## Results for crystals that contain gallium: minimum direct gap and effective electron mass

The following table gives the minimum direct gap and effective electron mass for 17 crystals that contain gallium. The values are results of PBEsol calculations run in VASP.

| crystal | structure | minimum direct gap (eV) | electron mass (mₑ) |
|---|---|---|---|
| LuAl2GaO6 | Cm | 3.2 | 0.35 |
| SrYGaO4 | I4mm | 4.2 | 0.56 |
| YScGaN3 | I4mm | 0.6 | 0.26 |
| Y4AlGa3N8 | P3m1 | 1.3 | 0.25 |
| ScGaO3 | I4/mcm | 2.5 | 1.53 |
| GaInSeS | Pmn2_1 | 1.3 | 0.21 |
| Al3Ga2As2P3 | R3m | 1.3 | 0.34 |
| Y2ScGaN4 | P2/m | 0.4 | 0.20 |
| GaInCdSe4 | P222 | 0.8 | 0.12 |
| LuGaO3 | R3c | 3.5 | 0.37 |
| Ga5As3P2 | Cm | 0.9 | 0.06 |
| AlGa3O6 | R32 | 3.5 | 0.27 |
| GaInAg2O4 | P2/m | 0.4 | 0.31 |
| GaIn4P5 | I-4 | 0.8 | 0.06 |
| LuYGa2O6 | Imm2 | 3.7 | 0.41 |
| ScGaP2O8 | P-4 | 5.0 | 0.71 |
| LiGaS2 | R3m | 0.7 | 0.19 |

As a rule, though not without exceptions, a larger minimum direct gap is accompanied by a larger effective electron mass. A counterexample is provided by Ga5As3P2 and GaInAg2O4. The former has the larger minimum direct gap, 0.9 eV as opposed to 0.4 eV, but the smaller effective electron mass, 0.06 mₑ as opposed to 0.31 mₑ. The comparison between GaIn4P5 and Y2ScGaN4 yields an additional exception, since GaIn4P5 combines the larger minimum direct gap (0.8 eV versus 0.4 eV) with an effective electron mass that is smaller than that of Y2ScGaN4 (0.06 mₑ versus 0.20 mₑ).